The 18 crystals of space group C2/m in the table are listed with their shear modulus, mean nearest-neighbour distance and maximum zone-centre phonon frequency without LO shift. These were obtained from calculations with EAM in LAMMPS 22 Jul 2025.

| crystal | shear modulus (GPa) | mean nearest-neighbour distance (Å) | max. phonon at Γ, no LO shift (cm⁻¹) |
|---|---|---|---|
| AgAu6 | 30 | 2.8599 | 142.2 |
| Au3Pd2 | 35 | 2.8178 | 156.0 |
| TaW6 | 142 | 2.7391 | 216.9 |
| Ag2Pt3 | 61 | 2.7344 | 198.3 |
| W5Mo2 | 147 | 2.7318 | 259.8 |
| W3Mo4 | 137 | 2.7278 | 270.4 |
| FeCo6Pt7 | 65 | 2.6120 | 243.6 |
| Fe2PdPt | 53 | 2.6081 | 250.2 |
| Ni2PdPt | 57 | 2.5963 | 263.6 |
| Ni5Au2 | 40 | 2.5856 | 231.5 |
| NiCu4 | 55 | 2.5325 | 252.0 |
| Ta4Co7Ni | 71 | 2.5290 | 422.9 |
| Ni3Pd | 60 | 2.5203 | 288.3 |
| Co5Pd2 | 54 | 2.5124 | 281.5 |
| NiCu2Pt | 61 | 2.5077 | 284.7 |
| Ni5Pt | 77 | 2.4903 | 304.4 |
| FeNi7 | 78 | 2.4899 | 318.2 |
| Fe3Co2 | 71 | 2.4525 | 305.2 |

In most cases, a crystal whose mean nearest-neighbour distance is larger has a lower maximum zone-centre phonon frequency without LO shift. W5Mo2 and Ni5Au2 run against this tendency. W5Mo2 has the larger mean nearest-neighbour distance, 2.7318 Å against 2.5856 Å, but its maximum zone-centre phonon frequency without LO shift, 259.8 cm⁻¹, is higher than the 231.5 cm⁻¹ of Ni5Au2. W3Mo4 and NiCu4 deviate too: the larger mean nearest-neighbour distance belongs to W3Mo4 (2.7278 Å, against 2.5325 Å for NiCu4), but so does the higher maximum zone-centre phonon frequency without LO shift (270.4 cm⁻¹, against 252.0 cm⁻¹). Highest value of mean nearest-neighbour distance: AgAu6, 2.8599 Å. Lowest value: Fe3Co2, 2.4525 Å.